## Table of minimum direct gap and surface energy for films that contain oxygen

We calculated the minimum direct gap and surface energy of 13 films that contain oxygen with PBE as implemented in VASP, and the values are collected in the table.

```
crystal         crystal structure    film  minimum direct gap (eV)  surface energy (J/m²)
SiO2(10-10)                P3_121   7.2 Å                     2.00                    2.4
KLaHf2O6(100)                Imm2   5.9 Å                     3.67                    0.9
LaAgSO(100)                P4/nmm   8.2 Å                     1.37                    0.7
MgHf2O5(010)                 Cmcm  10.4 Å                     3.56                    1.7
NaSbO3(10-11)                 R-3  18.0 Å                     1.77                    0.9
Ag2O3(010)                   Fdd2  12.9 Å                     0.32                    1.0
SiGeO4(110)                C222_1  10.1 Å                     3.89                    1.1
Sr2ZrHfO6(100)               I4/m  11.6 Å                     3.87                    1.1
LaCuO2(11-20)                R-3m   5.8 Å                     1.80                    0.7
Mg2ZnO3(001)                 Immm   4.5 Å                     0.37                    2.2
ScInO3(100)                  C2/m  17.5 Å                     2.09                    0.8
AlGaO3(10-11)                 R-3   4.1 Å                     2.48                    1.1
AlInO3(11-20)                 R3c   7.8 Å                     1.69                    1.2
```

The mean surface energy was 0.8 J/m² among the 3 crystals that contain lanthanum and 1.4 J/m² among those that did not. The data gave no indication that the surface energy and the minimum direct gap were related.